The table lists the surface energy, band gap and electron affinity of 16 films that contain oxygen. All values were calculated with r2SCAN in GPAW 26.7.0.

| crystal | crystal structure | film | surface energy (J/m²) | band gap (eV) | electron affinity (eV) |
|---|---|---|---|---|---|
| ZrTiO4(001) | P2_1 | 10.3 Å | 2.460 | 3.1 | 1.377 |
| ZrSiO4(110) | I4_1/amd | 4.7 Å | 1.394 | 4.4 | 3.728 |
| SnO2(110) | rutile | 10.1 Å | 1.389 | 1.3 | 6.283 |
| HfSnO4(100) | Cmmm | 10.2 Å | 1.273 | 1.7 | 5.834 |
| NaSbO3(11-20) | R-3 | 10.7 Å | 1.201 | 2.8 | 4.564 |
| Zn2CdO3(100) | Cmc2_1 | 10.1 Å | 1.113 | 1.2 | 5.253 |
| SnSiO4(100) | P-42_1m | 9.1 Å | 1.098 | 2.7 | 4.990 |
| ZrGeO4(100) | Cmmm | 13.1 Å | 1.014 | 1.6 | 6.495 |
| CdO(110) | zinc blende | 5.4 Å | 0.926 | 1.0 | 4.644 |
| NbAlO4(001) | C2/m | 12.3 Å | 0.867 | 3.7 | 3.442 |
| Cd2Sn3O8(100) | C2/m | 10.6 Å | 0.604 | 2.3 | 4.294 |
| Ba2TaBiO6(010) | C2/m | 6.1 Å | 0.530 | 3.4 | 2.099 |
| BaWO4(001) | I4_1/a | 12.5 Å | 0.445 | 5.0 | 2.196 |
| PbHBrO(100) | Pnma | 3.6 Å | 0.327 | 3.1 | 3.137 |
| KNO3(11-20) | R3m | 8.3 Å | 0.220 | 3.6 | 2.774 |
| CO2(100) | P4_12_12 | 8.1 Å | 0.139 | 5.4 | 3.316 |

No crystal in the table exceeds the band gap of CO2(100), which is 5.4 eV. None falls below that of CdO(110), which is 1.0 eV. Crystals with a larger band gap mostly have a smaller electron affinity. CO2(100) does not fit this pattern when set beside ZrTiO4(001). Its band gap is larger, 5.4 eV against 3.1 eV. Its electron affinity is larger, 3.316 eV against 1.377 eV. Split the table into the 3 crystals that contain cadmium and the others. The mean band gap is 1.5 eV in the first group. It is 3.2 eV in the second.